### Calculated density, mean nearest-neighbour distance and formation energy for crystals that contain platinum

The table lists 18 crystals that contain platinum with their density, mean nearest-neighbour distance and formation energy. We calculated these values with PBE, using GPAW 26.7.0. The calculations do not produce the mean atomic mass. We obtain it from the formula of each crystal.

```
crystal	structure	density (g/cm³)	mean nearest-neighbour distance (Å)	mean atomic mass (u)	formation energy (eV/atom)
K2PtF6	P-3m1	4.483	2.181	43.03	-2.153
Pt8Si7Ge	Cm	12.169	2.448	114.37	-0.619
PdPtSi2	Pmc2_1	9.725	2.451	89.42	-0.585
Pd2Pt2Si3Ge	Pm	10.071	2.455	94.99	-0.556
PdPtSiGe	Pmc2_1	10.448	2.483	100.55	-0.519
Al3NiPt	P3m1	7.318	2.489	66.94	-0.778
Pt2SiGe	Pm	13.000	2.495	122.72	-0.484
Pt2Si	P6_3/mmc	15.207	2.521	139.41	-0.416
Al3CoNiPt	P4mm	8.469	2.527	65.61	-0.703
MnFeCoPt	Amm2	11.315	2.532	91.20	-0.088
Ga4AgPt	P4/mmm	8.118	2.643	96.97	-0.109
Cu3Pt7	C2	17.486	2.703	155.62	-0.054
CuPt3	Pmmm	18.106	2.712	162.20	-0.058
CuAu2Pt3Sn6	P-3m1	11.293	2.747	146.25	-0.350
Pd3Pt2	Immm	15.315	2.781	141.88	-0.019
MgPt4Sn	F-43m	14.066	2.833	153.89	-0.359
AuPt3	Cu3Au type	20.031	2.841	195.55	0.064
KYPt2Bi2	Pmm2	9.924	2.887	156.02	-0.496
```

- KYPt2Bi2 has the largest mean nearest-neighbour distance in the table, at 2.887 Å. K2PtF6 has the smallest, at 2.181 Å.
- A larger mean nearest-neighbour distance usually goes with a higher mean atomic mass in this set.
- An exception appears for Al3CoNiPt and Pt8Si7Ge. Their mean nearest-neighbour distances are 2.527 Å and 2.448 Å, so the mean nearest-neighbour distance of Al3CoNiPt is larger. Their mean atomic masses are 65.61 u and 114.37 u, so the mean atomic mass of Al3CoNiPt is lower.
- The mean nearest-neighbour distance barely separates Pt2Si (2.521 Å) from Al3CoNiPt (2.527 Å). The mean atomic mass does, with 139.41 u against 65.61 u.

Whether every crystal here can be made is not settled by such calculations. Some of them are known only on paper.